We use SIESTA with WC to calculate the volume per atom, density of states near the Fermi level and Fermi velocity of 6 crystals of three elements. The table shows the results.

<table>
<tr><th>crystal</th><th>volume per atom (Å³)</th><th>DOS within 0.2 eV of the Fermi level (states/eV per atom)</th><th>mean Fermi velocity (×10⁵ m/s)</th></tr>
<tr><td>Ta2AgAu (Pmmm)</td><td>17.091</td><td>0.76</td><td>4.928</td></tr>
<tr><td>LiTa2Au (Pmmm)</td><td>16.298</td><td>0.87</td><td>4.174</td></tr>
<tr><td>Ta2CuAu (Pmmm)</td><td>15.940</td><td>0.74</td><td>4.769</td></tr>
<tr><td>Ti2GaMo (P4/mmm)</td><td>15.525</td><td>0.65</td><td>3.641</td></tr>
<tr><td>InCu2Ag (F-43m)</td><td>15.331</td><td>0.26</td><td>13.001</td></tr>
<tr><td>TaNbC (P3m1)</td><td>13.764</td><td>0.30</td><td>3.444</td></tr>
</table>

- Of all the crystals here, Ta2AgAu shows the largest volume per atom, at 17.091 Å³, while TaNbC shows the smallest volume per atom, at 13.764 Å³.
- Crystals with a larger volume per atom tend to have a higher density of states near the Fermi level as well.
- The trend breaks for Ta2AgAu and LiTa2Au. Although the volume per atom of Ta2AgAu is larger (17.091 Å³, compared with 16.298 Å³ for LiTa2Au), the density of states near the Fermi level of Ta2AgAu is lower (0.76 states/eV per atom, compared with 0.87 states/eV per atom).
- If we split the table, the 3 crystals that contain gold reach a mean volume per atom of 16.443 Å³, and the rest reach 14.873 Å³.